The table below lists the basal-plane product of resistivity and mean free path, basal-plane Drude plasma energy and shear modulus of 9 crystals of three elements, calculated with PBEsol in the unnamed code.

```
crystal   structure  basal-plane product of resistivity and mean free path (×10⁻¹⁶ Ω m²)  basal-plane Drude plasma energy (eV)  shear modulus (GPa)
WSiGe        P4/nmm                                                               49.547                                   2.6                170.2
Al2CoRu      P4/mmm                                                                9.436                                   5.3                117.4
TaVC           P3m1                                                               27.448                                   2.5                127.5
MgNbPt2      P4/mmm                                                               12.665                                   5.5                 96.7
TiNbN2          R3m                                                                9.244                                   4.9                 64.8
Ti3Zn2W      P4/mmm                                                                9.798                                   4.1                 60.7
TaNbMo         P3m1                                                                5.757                                   7.6                 64.7
TaAlPt2      P4/mmm                                                                8.224                                   6.0                 67.7
Ta2Al3Co       R-3m                                                               13.376                                   3.5                118.8
```

The highest shear modulus in the table belongs to WSiGe (170.2 GPa), the lowest to Ti3Zn2W (60.7 GPa). By and large, basal-plane product of resistivity and mean free path increases along with shear modulus across these crystals. Against the tendency, TaAlPt2 shows a higher shear modulus than Ti3Zn2W (67.7 GPa vs. 60.7 GPa), while its basal-plane product of resistivity and mean free path is smaller (8.224 ×10⁻¹⁶ Ω m² vs. 9.798 ×10⁻¹⁶ Ω m²). Splitting the table, the 3 crystals that contain niobium average 75.4 GPa in shear modulus, while the remaining ones average 110.4 GPa.